Computed Poisson's ratio and mean nearest-neighbour distance for crystals that contain rhodium

Below are 9 crystals that contain rhodium. The Poisson's ratio and mean nearest-neighbour distance in the table come from SevenNet-l3i5 calculations run in SevenNet. The mean atomic mass is given by the composition, so it does not come out of the calculations.

```
crystal                 mean atomic mass (u)  Poisson's ratio  mean nearest-neighbour distance (Å)
Al4Co2RhRu (I4/mmm)                       54            0.322                                2.524
Al2RhRu (P2/m)                            64            0.338                                2.570
Fe3Rh3Si2Ge (P-6)                         67            0.380                                2.461
CoNi2Rh (C2/m)                            70            0.327                                2.491
Al12Ni2Rh6Ir3Ru (Fmm2)                    72            0.378                                2.571
AlCuRh2 (P4/mmm)                          74            0.316                                2.590
NbCo2Rh (P4/mmm)                          78            0.378                                2.622
CuRh (WC type)                            83            0.360                                2.631
CoCuRhIr (P3m1)                          104            0.372                                2.557
```

- AlCuRh2 sits at the low end with a Poisson's ratio of 0.316, and Fe3Rh3Si2Ge at the high end with 0.380.
- For this set, knowing the Poisson's ratio tells you little about the mean atomic mass.
- Of these crystals, 4 contain aluminium. Their mean Poisson's ratio is 0.339, while the others have a mean of 0.363.